Each row of the table is one of 16 films that contain phosphorus. The columns hold band gap and mean nearest-neighbour distance. These were obtained from calculations with PBEsol in VASP.

| crystal | crystal structure | film | band gap (eV) | mean nearest-neighbour distance (Å) |
|---|---|---|---|---|
| AlIn2Sb2P(11-20) | P3m1 | 8.7 Å | 0.847 | 2.60 |
| ZrMoP(10-10) | P-62m | 11.9 Å | 0.000 | 2.55 |
| GaIn4As4P(11-20) | R3m | 8.4 Å | 1.000 | 2.54 |
| In5As2P3(11-20) | R3m | 4.2 Å | 1.624 | 2.52 |
| Li3AgPCl(11-20) | R3m | 14.2 Å | 1.522 | 2.40 |
| AlGa4As4P(100) | I-4m2 | 4.0 Å | 1.499 | 2.37 |
| Ga2InP3(110) | Cmc2_1 | 7.7 Å | 1.758 | 2.36 |
| Al2GaInP4(11-20) | P3m1 | 7.8 Å | 1.785 | 2.35 |
| GaP(110) | zinc blende | 7.7 Å | 1.111 | 2.33 |
| Al4AsP3(010) | Cm | 3.9 Å | 2.090 | 2.31 |
| OsP2(010) | Pnnm | 8.8 Å | 0.000 | 2.25 |
| CoWP(001) | Pnma | 10.0 Å | 0.000 | 2.24 |
| ZnP2(001) | P4_32_12 | 9.2 Å | 1.373 | 2.22 |
| MnCoP(010) | Pnma | 6.8 Å | 0.000 | 2.22 |
| InB2P3(10-10) | – | 8 Å, In at the surface | 0.000 | 2.06 |
| LuPO4(110) | I4_1/amd | 4.8 Å | 4.345 | 1.66 |

The band gap does not follow the mean nearest-neighbour distance in any clear way here. Of all crystals in the table, AlIn2Sb2P(11-20) has the largest mean nearest-neighbour distance, with 2.60 Å. LuPO4(110) has the smallest, with 1.66 Å.